Using UPET with PET-OMat-S+D3(BJ), I obtained surface energy and mean nearest-neighbour distance for 18 films that contain magnesium. These are listed in the table.

```
crystal             crystal structure    film  surface energy (J/m²)  mean nearest-neighbour distance (Å)
MgZn4Se4S(11-20)                  R3m   8.0 Å                  0.550                                2.391
CaMgSi(010)                      Pnma   8.8 Å                  1.232                                2.755
MgSb2O6(100)                 P4_2/mnm   9.5 Å                  1.543                                1.980
MgCd2Se3(10-10)                P6_3mc  11.3 Å                  0.458                                2.578
KMgAs(100)                     P4/nmm  11.4 Å                  0.716                                2.876
Mg3Se2S(10-10)                  P-3m1   9.8 Å                  1.358                                2.501
MgTa2O6(001)                 P4_2/mnm  13.8 Å                  2.337                                1.937
MgZn3O4(010)                     Amm2   4.0 Å                  2.782                                1.930
MgSnAs2(110)                    I-42d   4.3 Å                  0.658                                2.558
MgZn2S3(11-20)                    R3m   5.8 Å                  0.685                                2.304
Mg5ZnO6(100)                     C2/m   4.5 Å                  2.691                                2.076
MgCdTe2(11-20)                   P3m1   4.5 Å                  0.363                                2.757
MgSiO3(100)                      C2/m  10.3 Å                  1.282                                1.778
MgZn2Cd2Te5(11-20)                R3m   8.9 Å                  0.383                                2.685
MgSn2O3(010)                   P2_1/m   8.0 Å                  0.856                                2.081
MgO(001)                    rock salt   6.3 Å                  1.359                                2.104
Mg2CdO3(110)                   I4/mmm   8.9 Å                  0.841                                2.127
MgTi2O5(001)                     Cmcm  15.2 Å                  1.423                                1.864
```

Sorting by surface energy shows a tendency: the crystals with a higher surface energy mostly have a smaller mean nearest-neighbour distance. CaMgSi(010) and MgZn4Se4S(11-20) are an exception. CaMgSi(010) has the higher surface energy (1.232 J/m² against 0.550 J/m²). Yet its mean nearest-neighbour distance is larger, at 2.755 Å against 2.391 Å.